**Computed surface energy and mean nearest-neighbour distance of films that contain sulfur**

We calculated the surface energy and mean nearest-neighbour distance of 10 films that contain sulfur with PET-MAD-S 1.6 in UPET, and the table collects the results.

\begin{tabular}{lrrrr}
\hline
crystal & crystal structure & film & surface energy (J/m²) & mean nearest-neighbour distance (Å) \\
\hline
SnPb2Se2S(11-20) & P3m1 & 4.3 Å & 0.2 & 2.715 \\
HgS(10-10) & wurtzite & 7.4 Å & 0.2 & 2.481 \\
Cd3Hg3TeSe2S3(10-10) & P31m & 19.3 Å & 0.2 & 2.570 \\
K2S3(100) & Cmc2\_1 & 11.0 Å & 0.3 & 2.505 \\
PbS(001) & rock salt & 8.9 Å & 0.3 & 2.892 \\
Zn3Te2S(010) & Cm & 12.6 Å & 0.3 & 2.437 \\
ZnGa2S4(101) & I-42m & 13.9 Å & 0.6 & 2.247 \\
Ga2CS(11-20) & R3m & 3.5 Å & 0.9 & 1.974 \\
Al2CS(11-20) & R3m & 8.6 Å & 1.3 & 1.998 \\
Ti3SeS2(010) & Cm & 8.2 Å & 1.5 & 2.447 \\
\hline
\end{tabular}

The largest mean nearest-neighbour distance belongs to PbS(001), at 2.892 Å. The smallest belongs to Ga2CS(11-20), at 1.974 Å. Comparing any two crystals, the one with the larger mean nearest-neighbour distance usually has the lower surface energy. The tendency does not hold for PbS(001) and HgS(10-10). Although PbS(001) has the larger mean nearest-neighbour distance, 2.892 Å compared with 2.481 Å, its surface energy of 0.3 J/m² is higher than the 0.2 J/m² of HgS(10-10). Another exception is Ti3SeS2(010) compared with ZnGa2S4(101). Although Ti3SeS2(010) has the larger mean nearest-neighbour distance, 2.447 Å against 2.247 Å for ZnGa2S4(101), it has a higher surface energy: 1.5 J/m² against 0.6 J/m². Zn3Te2S(010) and Ti3SeS2(010) show that a similar mean nearest-neighbour distance need not mean a similar surface energy. The mean nearest-neighbour distances are 2.437 Å and 2.447 Å, the surface energies 0.3 J/m² and 1.5 J/m².